# Data brief: minimum direct gap and mean nearest-neighbour distance of crystals that contain germanium

The table lists the minimum direct gap and mean nearest-neighbour distance of 7 crystals that contain germanium, calculated with r2SCAN+SOC in VASP.

```
crystal     structure  minimum direct gap (eV)  mean nearest-neighbour distance (Å)
TiGeO3           P4mm                      2.9                                1.907
GeSiC2          P-4m2                      2.2                                1.917
SiGe      zinc blende                      2.1                                2.405
TiPtGe   half-Heusler                      1.9                                2.575
SiGe         wurtzite                      0.7                                2.400
Ge3As4          P-43m                      0.4                                2.474
SiGeSn2         P-4m2                      0.2                                2.624
```

TiGeO3 had the largest minimum direct gap, at 2.9 eV, and SiGeSn2 the smallest, at 0.2 eV. Crystals with a larger mean nearest-neighbour distance mostly had a smaller minimum direct gap. SiGe (zinc blende) and SiGe (wurtzite) went against this tendency. SiGe (zinc blende) had the larger mean nearest-neighbour distance (2.405 Å against 2.400 Å), yet its minimum direct gap (2.1 eV) was larger than that of SiGe (wurtzite) (0.7 eV).